Table of computed elastic constant C12, Young's modulus and c-axis lattice thermal conductivity at 300 K for crystals of space group R3m

Below we give the elastic constant C12, Young's modulus and c-axis lattice thermal conductivity at 300 K for 10 crystals of space group R3m, as calculated with PBEsol in VASP 6.6.1.

| crystal | C12 (GPa) | Young's modulus (GPa) | c-axis lattice thermal conductivity at 300 K (W/(m K)) |
|---|---|---|---|
| AlGa4Sb5 | 32.05 | 77.0 | 21.95 |
| ZnBeS2 | 54.01 | 115.0 | 23.45 |
| GeSe | 24.88 | 83.2 | 3.43 |
| SiC | 113.44 | 436.4 | 314.89 |
| GaAl3As4 | 44.95 | 101.8 | 28.39 |
| Mg2ZnCd2Te5 | 30.72 | 37.7 | 3.48 |
| MgAlInO4 | 132.21 | 178.1 | 16.34 |
| YScIn2N4 | 111.09 | 270.2 | 4.90 |
| ScAlIn2N4 | 133.38 | 297.2 | 4.93 |
| AlGaIn2Sb4 | 31.80 | 60.8 | 9.28 |

The highest Young's modulus belongs to SiC (436.4 GPa) and the lowest Young's modulus to Mg2ZnCd2Te5 (37.7 GPa). A higher elastic constant C12 mostly goes with a higher Young's modulus in this set.

Compared with GeSe, AlGaIn2Sb4 has a higher elastic constant C12 (31.80 GPa against 24.88 GPa), yet a lower Young's modulus (60.8 GPa against 83.2 GPa), contrary to the trend. For the 3 entries that contain gallium, the average Young's modulus comes to 79.9 GPa, while the remaining entries average 202.5 GPa. Whether all of these crystals can be prepared remains open from such calculations, since some exist only on paper.